This table gives band gap, effective hole mass and volume per atom for 6 crystals of four elements. None of these values are measured. They come from PBEsol calculations carried out in VASP.

```
crystal,structure,band gap (eV),hole mass (mₑ),volume per atom (Å³)
LuYAl2O6,R32,5.30,0.88,9.9
HfTi2GeO8,I-4m2,1.76,1.83,11.5
K5AuAsP,P6_3mc,0.45,2.53,32.6
Ba2ScTaO6,Pmm2,1.15,1.64,13.8
Al6SbAs2P3,C2,0.85,0.28,22.6
Y2Al3GaN6,Cm,2.11,1.37,12.7
```

Crystals with a larger band gap mostly have a smaller volume per atom, though this is a tendency and not a strict rule. Y2Al3GaN6 and HfTi2GeO8 go against this trend. Y2Al3GaN6 has the larger band gap of the two (2.11 eV against 1.76 eV), yet its volume per atom (12.7 Å³) is larger than that of HfTi2GeO8 (11.5 Å³). The band gap ranges from 0.45 eV for K5AuAsP to 5.30 eV for LuYAl2O6.